## Mean nearest-neighbour distance, density of states near the Fermi level, c-axis Drude plasma energy and density in crystals that contain aluminium

Calculations with AM05 in VASP 6.6.1 give the mean nearest-neighbour distance, density of states near the Fermi level, c-axis Drude plasma energy and density shown here. The set holds 7 crystals that contain aluminium.

```
crystal  structure  mean nearest-neighbour distance (Å)  DOS within 0.2 eV of the Fermi level (states/eV per atom)  c-axis Drude plasma energy (eV)  density (g/cm³)
AlB2        P6/mmm                               1.9454                                                       0.12                             10.2             3.19
AlAu2       I4/mmm                               2.7191                                                       0.24                              6.4            14.52
Al3Ag       I4/mmm                               2.8463                                                       0.34                              9.7             4.79
AlP2        P6/mmm                               2.5165                                                       0.40                              9.8             3.33
AlNi        P4/mmm                               2.4786                                                       0.41                              7.3             6.07
TiAl3       I4/mmm                               2.6973                                                       0.43                              4.0             3.44
AlRe2       I4/mmm                               2.6204                                                       0.44                              4.4            15.76
```

Look at c-axis Drude plasma energy and density of states near the Fermi level side by side. A higher c-axis Drude plasma energy usually comes with a lower density of states near the Fermi level. One exception is AlP2 compared with AlAu2. The c-axis Drude plasma energy of AlP2 is higher (9.8 eV against 6.4 eV). Its density of states near the Fermi level, 0.40 states/eV per atom, is still higher than the 0.24 states/eV per atom of AlAu2. C-axis Drude plasma energy spans from 4.0 eV for TiAl3 to 10.2 eV for AlB2. So AlB2 has the highest c-axis Drude plasma energy and TiAl3 the lowest c-axis Drude plasma energy.